### Change in volume per atom and distance to the site's neighbours across a set of point defects in crystals that contain zirconium

This update covers 8 point defects in crystals that contain zirconium, with the change in volume per atom and distance to the site's neighbours of each calculated with PBEsol in VASP 6.6.1.

```
crystal     crystal structure                                                               defect  change in volume (%)  mean distance to neighbours (Å)
Zr2Ta3C5                 C2/m                                                             16.7% Pb                  4.09                           2.3983
ZrHf3C3N                  R3m                                           Cl-doped, cell of 32 atoms                  2.21                           2.4815
ZrHfSi2S2                P4mm                                           Sn-doped, cell of 24 atoms                  2.44                           2.8268
Li2ZrTeO6                  R3                                           Hg-doped, cell of 40 atoms                  4.22                           2.1690
ZrSiS                  P4/nmm  Hf-doped, −2.4% biaxial strain in the (001) plane, cell of 24 atoms                 -0.24                           2.6987
ZrNi                     Cmcm                                                             8.33% Mn                 -0.28                           2.6559
ZrTiSi2Ge2                 P2                                           Hf-doped, cell of 24 atoms                 -0.37                           2.7934
Zr3Sn                   Pm-3n                                                               25% Ge                 -1.98                           3.0160
```

The distance to the site's neighbours ranges from 2.1690 Å for Hg-doped Li2ZrTeO6 up to 3.0160 Å for Zr3Sn with 25% Ge. Where the change in volume per atom is larger, the distance to the site's neighbours is usually smaller.

A case that breaks the pattern is Sn-doped ZrHfSi2S2 next to ZrNi with 8.33% Mn. Its change in volume per atom is larger, 2.44 % compared with -0.28 %, and still its distance to the site's neighbours is larger, 2.8268 Å compared with 2.6559 Å. The 3 crystals that contain silicon have a mean distance to the site's neighbours of 2.7730 Å, compared with 2.5441 Å for the rest.